# Progress table: density and mean nearest-neighbour distance of crystals that contain niobium

The table below lists the density and mean nearest-neighbour distance I have calculated so far for 12 crystals that contain niobium, using PET-OMat-S in UPET 0.3.1. The mean atomic mass in the table is not a calculated result. It follows directly from the formula of each crystal.

| crystal | density (g/cm³) | mean atomic mass (u) | mean nearest-neighbour distance (Å) |
|---|---|---|---|
| Hf2Ti3Nb3Si8 (Pmm2) | 6.5 | 63 | 2.601 |
| HfNb2N3 (I4/mmm) | 9.9 | 68 | 2.190 |
| Zr2Nb2N3 (I4/mmm) | 7.5 | 59 | 2.199 |
| Nb3Co4Ag (R-3m) | 9.0 | 78 | 2.537 |
| HfNbW2Si4 (Pmm2) | 9.7 | 94 | 2.579 |
| TaNb3O8 (C222) | 6.5 | 49 | 2.011 |
| Nb2Mo2SeS5 (Pm) | 5.7 | 62 | 2.451 |
| Ta2NbAsO10 (Cm) | 6.2 | 49 | 1.880 |
| TiNbO4 (Pc) | 4.9 | 34 | 1.992 |
| Ba2ScNbO6 (Amm2) | 5.7 | 51 | 2.164 |
| HfTa2Nb2N5 (Amm2) | 11.9 | 80 | 2.194 |
| Zr3NbC4 (R-3m) | 6.8 | 52 | 2.316 |

Among these results, Ta2NbAsO10 has the smallest mean nearest-neighbour distance (1.880 Å) and Hf2Ti3Nb3Si8 the largest mean nearest-neighbour distance (2.601 Å). I see a general tendency for a higher mean atomic mass to go with a larger mean nearest-neighbour distance. The trend fails for HfNb2N3 and Zr3NbC4. HfNb2N3 leads in mean atomic mass, 68 u to 52 u, and yet its mean nearest-neighbour distance of 2.190 Å is smaller than the 2.316 Å of Zr3NbC4.